### Calculated effective electron mass and mean nearest-neighbour distance: crystals of space group P-4m2

Calculated effective electron mass and mean nearest-neighbour distance are given here for 11 crystals of space group P-4m2. The method is r2SCAN+D3(BJ), and the program is VASP. Mean atomic masses come from the chemical formula alone.

| crystal | electron mass (mₑ) | mean nearest-neighbour distance (Å) | mean atomic mass (u) |
|---|---|---|---|
| ZnHgSe2 | 0.04 | 2.51 | 106 |
| Cd2TeS | 0.11 | 2.63 | 96 |
| Cd2SeO | 0.07 | 2.38 | 80 |
| Al2SbAs | 0.19 | 2.52 | 63 |
| CdCl2 | 0.37 | 2.49 | 61 |
| Al3GaSb2P2 | 0.40 | 2.48 | 57 |
| Zn2SeO | 0.13 | 2.17 | 56 |
| Al2SbP | 0.26 | 2.47 | 52 |
| AlInP2 | 0.35 | 2.41 | 51 |
| MgZnCl4 | 0.45 | 2.31 | 39 |
| MgAg2F12 | 0.90 | 1.93 | 31 |

The table shows a tendency. As the effective electron mass grows, the mean atomic mass mostly falls. One exception is CdCl2. Its effective electron mass of 0.37 mₑ exceeds the 0.13 mₑ of Zn2SeO. Its mean atomic mass, 61 u, is nevertheless higher than the 56 u of Zn2SeO. The 3 crystals that contain selenium have a mean effective electron mass of 0.08 mₑ. For the others the mean is 0.38 mₑ. The effective electron mass ranges from 0.04 mₑ for ZnHgSe2 to 0.90 mₑ for MgAg2F12.